For 7 crystals of two elements, the density and density of states near the Fermi level were calculated with vdW-DF2, using SIESTA 5.4.2. The results are gathered in the table below. The column with the mean atomic mass is not calculated. Its values follow from the formula of each crystal.

| crystal | structure | density (g/cm³) | DOS within 0.2 eV of the Fermi level (states/eV per atom) | mean atomic mass (u) |
|---|---|---|---|---|
| Li3Zn | Fm-3m | 2.249 | 0.45 | 21.5 |
| Li3Ag | Fm-3m | 3.185 | 0.37 | 32.2 |
| Li3Cd | Fm-3m | 3.068 | 0.46 | 33.3 |
| V2N | I4_1/amd | 5.798 | 0.64 | 38.6 |
| Li3Au | Fm-3m | 5.695 | 0.33 | 54.4 |
| Zr2Cu | I4/mmm | 6.672 | 0.69 | 82.0 |
| NaHg2 | P6/mmm | 8.852 | 0.33 | 141.4 |

In this table the density of states near the Fermi level and the mean atomic mass show no clear relation to each other. The mean density of states near the Fermi level is 0.40 states/eV per atom for the 4 crystals that contain lithium, and 0.55 states/eV per atom for those that do not.